Calculations with PBEsol in GPAW 26.7.0 supply the density of states near the Fermi level and maximum atomic spin moment of 9 point defects in crystals that contain antimony, which the following table sets side by side.

```
crystal     crystal structure                      defect  DOS within 0.4 eV of the Fermi level (states/eV per atom)  max. spin moment of an atom (μB)
NbCoSb           half-Heusler  As-doped, cell of 24 atoms                                                      1.006                              0.14
Co3Ni3Sb2                P4mm                    8.33% Cu                                                      0.864                              0.68
BaMn2Sb2               I4/mmm                      25% Mo                                                      0.721                              3.33
Cr3NiSb4                P-3m1                      25% As                                                      0.705                              2.47
Na2Mn2SbAs               P4mm  Sn-doped, cell of 24 atoms                                                      0.629                              2.20
MnPtSb               P4_2/mmc                      25% Cu                                                      0.496                              3.88
Mn2CoNiSb2                R3m  Pb-doped, cell of 24 atoms                                                      0.458                              3.31
MnCuSb                  I-4m2  Bi-doped, cell of 24 atoms                                                      0.405                              3.75
SrCu2Sb2                 Cmme  Mn-doped, cell of 30 atoms                                                      0.265                              3.34
```

The maximum atomic spin moment ranges from 0.14 μB for As-doped NbCoSb up to 3.88 μB for MnPtSb with 25% Cu. Sort the crystals by maximum atomic spin moment, and their densities of states near the Fermi level mostly run the other way. The trend does not hold for BaMn2Sb2 with 25% Mo and Sn-doped Na2Mn2SbAs. The maximum atomic spin moment of BaMn2Sb2 with 25% Mo (3.33 μB) exceeds that of Sn-doped Na2Mn2SbAs (2.20 μB), while the density of states near the Fermi level of BaMn2Sb2 with 25% Mo (0.721 states/eV per atom) is higher than the 0.629 states/eV per atom of Sn-doped Na2Mn2SbAs. The 3 crystals that contain cobalt have a mean maximum atomic spin moment of 1.38 μB, while the others average 3.16 μB. With a maximum atomic spin moment of 3.33 μB against 3.34 μB, BaMn2Sb2 with 25% Mo and Mn-doped SrCu2Sb2 look alike, yet their densities of states near the Fermi level differ clearly: 0.721 states/eV per atom for BaMn2Sb2 with 25% Mo, 0.265 states/eV per atom for Mn-doped SrCu2Sb2.